Point defects in crystals that contain silicon and their distance to the site's neighbours and maximum atomic spin moment

The table lists the distance to the site's neighbours and maximum atomic spin moment of 7 point defects in crystals that contain silicon. We calculate all values with PBE in VASP.

| crystal | crystal structure | defect | mean distance to neighbours (Å) | max. spin moment of an atom (μB) |
|---|---|---|---|---|
| SiO2 | I-42d | Al-doped, +1% biaxial strain in the (001) plane, cell of 24 atoms | 1.741 | 0.135 |
| Si3N4 | P6_3/m | C-doped, cell of 28 atoms | 1.811 | 0.354 |
| Si2GeN4 | I-42d | Al-doped, cell of 28 atoms | 1.878 | 0.059 |
| SnSiO4 | C222_1 | In-doped, cell of 24 atoms | 2.056 | 0.183 |
| Mn5Si3 | P6_3/mcm | 10% Co | 2.393 | 2.689 |
| NiMoSi | half-Heusler | Ge-doped, cell of 24 atoms | 2.470 | 1.174 |
| Ru4Si3Ge | R3 | 25% Mn | 2.693 | 1.171 |

Ru4Si3Ge with 25% Mn has the largest distance to the site's neighbours in the table (2.693 Å), and Al-doped SiO2 has the smallest distance to the site's neighbours (1.741 Å). The distance to the site's neighbours and the maximum atomic spin moment mostly rise together: a larger distance to the site's neighbours usually comes with a larger maximum atomic spin moment. Compared with Mn5Si3 with 10% Co, Ru4Si3Ge with 25% Mn goes against the trend. It has a larger distance to the site's neighbours, 2.693 Å instead of 2.393 Å, and still its maximum atomic spin moment of 1.171 μB is smaller than the 2.689 μB of Mn5Si3 with 10% Co.